Using revPBE in GPAW, we calculated the lattice parameter a and density of 15 crystals of space group P3m1 that contain carbon, and the results are listed below. The column for mean atomic mass is taken from the formula of each crystal, not from the calculations.

```
crystal	a (Å)	mean atomic mass (u)	density (g/cm³)
Ta2VWC2	3.0768	103	13.15
TaMoCN	2.9719	76	11.82
TiWC	3.0188	81	10.57
TiTa2VC2	3.0694	81	10.14
TiTaC	3.0967	80	9.72
TaGaC2	3.4439	69	8.02
SiGePb2C4	3.4730	70	7.75
HfSiC2	3.4007	58	7.06
TiNbC	3.0976	51	6.15
TaSi2Ge2C	3.7930	66	5.81
Ge2C	3.4899	52	5.49
Si2Ge2PbC	3.9291	70	5.43
VGaC2	3.3261	36	4.70
SiC	3.1127	20	3.12
CaBe2CS	3.4610	20	2.55
```

In most cases, the crystals with a higher density show a smaller lattice parameter a. Exceptions exist. Take SiGePb2C4: its density, 7.75 g/cm³, is higher than that of SiC, 3.12 g/cm³. Yet its lattice parameter a, 3.4730 Å, is larger than that of SiC, 3.1127 Å. TaGaC2 also breaks the pattern relative to TiNbC. With 8.02 g/cm³, its density is higher than the 6.15 g/cm³ of TiNbC, while its lattice parameter a is larger, at 3.4439 Å compared with 3.0976 Å. The table spans lattice parameter a values from 2.9719 Å for TaMoCN up to 3.9291 Å for Si2Ge2PbC. The 4 crystals that contain germanium have a mean lattice parameter a of 3.6713 Å. The rest average 3.1887 Å.